### Crystals of two elements: calculated net spin moment per atom and degree of spin polarisation near the Fermi level

Calculations were carried out with SIESTA 5.4.2 at the WC level for 8 crystals of two elements. The net spin moment per atom and degree of spin polarisation near the Fermi level obtained are listed below. The calculations were based on structures relaxed in advance with PBEsol. The mean atomic mass is not a result of the calculations but follows directly from the chemical formula.

```
crystal           mean atomic mass (u)  net moment per atom (μB)  degree of spin polarisation (%)
Al3Fe2 (I4/mmm)                   38.5                       0.1                            37.95
LuNi5 (P6/mmm)                    78.1                       0.2                            24.37
Mn3Ga (Pm-3n)                     58.6                       0.3                            37.84
Mn3Ga (P6_3/mmc)                  58.6                       0.8                            63.82
CoNi (P4/mmm)                     58.8                       1.2                            72.41
FeNi2 (I4/mmm)                    57.7                       1.3                            56.66
Fe3Si (Pm-3n)                     48.9                       1.6                             8.99
Mn2As (P4/nmm)                    61.6                       1.7                            42.99
```

No systematic dependence of the mean atomic mass on the degree of spin polarisation near the Fermi level can be discerned from these data.